Calculated values (PBE, GPAW 26.7.0) of the surface energy, mean nearest-neighbour distance and work function are listed for 7 films with (11-20) faces.

```
crystal         crystal structure    film  surface energy (J/m²)  mean nearest-neighbour distance (Å)  work function (eV)
YGa2(11-20)                P6/mmm  10.6 Å                   1.18                               2.7303               4.282
HfGa(11-20)               WC type   6.2 Å                   1.29                               2.8257               3.300
In2Bi(11-20)             P6_3/mmc   8.3 Å                   0.26                               3.1868               3.721
ZrS(11-20)                WC type   8.6 Å                   1.69                               2.5875               3.502
SiPbC2(11-20)                P3m1   8.5 Å                   0.93                               2.0015               4.732
SiGe4C3(11-20)               P3m1   6.7 Å                   0.74                               1.9429               4.537
GaAs(11-20)             NiAs type   5.6 Å                   0.38                               2.5304               5.065
```

Mean nearest-neighbour distance and work function mostly run opposite: a larger mean nearest-neighbour distance usually means a smaller work function. This does not hold for GaAs(11-20) and SiGe4C3(11-20). The mean nearest-neighbour distance of GaAs(11-20), 2.5304 Å, exceeds the 1.9429 Å of SiGe4C3(11-20), but the work function of GaAs(11-20) is larger: 5.065 eV against 4.537 eV. The largest work function belongs to GaAs(11-20), at 5.065 eV. The smallest belongs to HfGa(11-20), at 3.300 eV.